**Computed density and mean nearest-neighbour distance of crystals of space group I4/mmm**

I ran HSE06 calculations in the unnamed plane-wave code for 10 crystals of space group I4/mmm, and the table gives the density and mean nearest-neighbour distance that came out of them.

```
crystal   density (g/cm³)  mean nearest-neighbour distance (Å)
Zr4CN2              6.858                                2.258
ZrNb2CN2            7.826                                2.190
Nb2MoCN2            8.460                                2.121
Cu3Ag               9.183                                2.670
Bi2TeO2             9.554                                2.549
CoPd8              11.365                                2.715
Cu3Pt              12.461                                2.611
Ag3Pt              12.762                                2.865
AgPt2              17.374                                2.757
Au3Pt              19.297                                2.855
```

The density ranges from 6.858 g/cm³ for Zr4CN2 to 19.297 g/cm³ for Au3Pt. Crystals with a larger mean nearest-neighbour distance mostly have a higher density as well. The tendency does not hold for Zr4CN2 and Nb2MoCN2. The mean nearest-neighbour distance of Zr4CN2 is 2.258 Å and that of Nb2MoCN2 is 2.121 Å, but the density of Zr4CN2, 6.858 g/cm³, is lower than the 8.460 g/cm³ of Nb2MoCN2. A similar mean nearest-neighbour distance does not guarantee a similar density. Ag3Pt has 2.865 Å and Au3Pt has 2.855 Å, but their densities are 12.762 g/cm³ and 19.297 g/cm³. For Cu3Pt 12.461 g/cm³, Ag3Pt 12.762 g/cm³, Au3Pt 19.297 g/cm³, where one element is replaced by the next heavier member of its group, the density goes up every time.